For 13 phosphorus-doped crystals we calculated the substitution energy, change in volume per atom and distance to the site's neighbours with r2SCAN in VASP. The values are set out in the following table.

| crystal | crystal structure | defect | substitution energy (eV) | change in volume (%) | mean distance to neighbours (Å) |
|---|---|---|---|---|---|
| CdSn2Te2Se | P3m1 | P-doped, cell of 24 atoms | 1.37 | −2.026 | 2.8349 |
| SrNb2PbO6 | P4/mmm | P-doped, cell of 30 atoms | 4.17 | 3.901 | 2.3303 |
| BaZn2As2 | I4/mmm | P-doped, cell of 25 atoms | 0.03 | −0.764 | 2.4731 |
| ScZnGaO4 | R3m | P-doped, cell of 28 atoms | 7.02 | 4.634 | 2.4607 |
| Sn2SeS3 | Imm2 | P-doped, cell of 24 atoms | 2.18 | 1.285 | 2.5847 |
| PbSe | rock salt | P-doped, cell of 32 atoms | 2.07 | −1.314 | 2.9568 |
| MgCdS2 | P4/mmm | P-doped, cell of 32 atoms | 2.92 | 0.170 | 2.6533 |
| Si3Ge | P-6m2 | P-doped, cell of 32 atoms | 0.28 | −0.528 | 2.3617 |
| SiGe5 | P3m1 | P-doped, cell of 36 atoms | 0.56 | 0.253 | 2.4322 |
| Ca3PbO | Pm-3m | P-doped, cell of 35 atoms | 5.12 | 4.986 | 2.6320 |
| SiC | wurtzite | P-doped, cell of 48 atoms | 3.57 | 2.401 | 2.1576 |
| Mg5ZnO6 | C2/m | P-doped, cell of 24 atoms | 8.52 | 8.608 | 2.3291 |
| Si5SnC6 | R3 | P-doped, cell of 48 atoms | 2.57 | 2.439 | 2.2007 |

For substitution energy, the extremes are P-doped Mg5ZnO6 at 8.52 eV and P-doped BaZn2As2 at 0.03 eV, the former being the highest and the latter the lowest in the table. Crystals whose substitution energy is higher mostly show a larger change in volume per atom as well. This does not hold for every pair. P-doped CdSn2Te2Se has the higher substitution energy (1.37 eV against 0.03 eV for P-doped BaZn2As2), yet its change in volume per atom is smaller: −2.026 % against −0.764 %. Averaged over the 4 crystals that contain oxygen, the substitution energy is 6.21 eV. For the others the mean is 1.73 eV. Only neutral defects are considered. Their energies assume exchange of atoms with the pure elements.